For 10 crystals that contain tin, the mean nearest-neighbour distance and density were calculated with SevenNet-0, using SevenNet 0.13.0. The results are given in the following table. The mean atomic mass given in the table was not a result of the calculations but followed directly from the chemical formula.

```
crystal,structure,mean nearest-neighbour distance (Å),density (g/cm³),mean atomic mass (u)
SnCN2,R-3m,1.58,3.877,39.7
K2SnPbF6,P4/mmm,2.56,3.933,51.8
Cu2ZnSnS4,I-4,2.34,4.477,54.9
Si3Ge8Sn6C3,Pm,2.30,5.302,70.7
ZnAg2SnTe4,I-42m,2.74,5.701,113.8
SiSn3O8,Pmmm,1.97,6.184,42.7
ZnSnO3,R32,2.06,6.478,46.4
In5CuAgSn,P4mm,3.04,7.578,108.0
SnPbSO2,I4mm,2.39,7.725,78.0
Hf2GeSnO8,P2/m,2.01,7.850,56.4
```

The mean nearest-neighbour distance ranged from 1.58 Å for SnCN2 to 3.04 Å for In5CuAgSn. The mean atomic mass and the mean nearest-neighbour distance tended to rise together: where the mean atomic mass was higher, the mean nearest-neighbour distance was usually larger as well. A comparison of Si3Ge8Sn6C3 and K2SnPbF6 gave a contrary result: Si3Ge8Sn6C3 had a higher mean atomic mass (70.7 u, against 51.8 u for K2SnPbF6), but its mean nearest-neighbour distance was smaller (2.30 Å, against 2.56 Å).